The table below lists the maximum zone-centre phonon frequency without LO shift, formation energy, minimum optical phonon frequency and density of 8 crystals that contain tantalum, all calculated with PBE in the unnamed plane-wave code.

| crystal | max. phonon at Γ, no LO shift (cm⁻¹) | formation energy (eV/atom) | min. optical phonon at Γ (cm⁻¹) | density (g/cm³) |
|---|---|---|---|---|
| Ta7NbC8 (C2/m) | 665.3 | −0.657 | 84 | 13.469 |
| Ta6SiC5 (C2/m) | 622.8 | −0.350 | 64 | 13.355 |
| TaWSi2Ge2 (C2/m) | 343.7 | −0.185 | 130 | 10.409 |
| TaInO4 (P2/c) | 779.5 | −2.336 | 101 | 7.979 |
| LaTaPb2O6 (Amm2) | 809.6 | −2.250 | 33 | 7.391 |
| YTaO4 (P2/c) | 786.0 | −3.262 | 107 | 7.347 |
| Sr2TaSbO6 (I4/m) | 737.2 | −2.489 | −127 | 6.477 |
| TaNb2AsO10 (Amm2) | 962.1 | −2.250 | 60 | 4.370 |

By and large, the higher the maximum zone-centre phonon frequency without LO shift, the lower the density. The tendency has exceptions, among them Ta7NbC8 and TaWSi2Ge2. Although the maximum zone-centre phonon frequency without LO shift of Ta7NbC8 is higher, at 665.3 cm⁻¹ against 343.7 cm⁻¹, its density is higher: 13.469 g/cm³ against 10.409 g/cm³. Likewise, the maximum zone-centre phonon frequency without LO shift of LaTaPb2O6 is higher than that of Sr2TaSbO6, 809.6 cm⁻¹ compared with 737.2 cm⁻¹, and still its density is higher: 7.391 g/cm³ for LaTaPb2O6, 6.477 g/cm³ for Sr2TaSbO6. TaNb2AsO10 tops the list for maximum zone-centre phonon frequency without LO shift with 962.1 cm⁻¹, while TaWSi2Ge2 comes last with 343.7 cm⁻¹. Split the table in two. The 5 crystals that contain oxygen average 814.9 cm⁻¹ in maximum zone-centre phonon frequency without LO shift, the remainder 543.9 cm⁻¹. In the table below, a negative phonon frequency is the usual shorthand for an imaginary one, and an imaginary frequency means the structure is not stable in this form.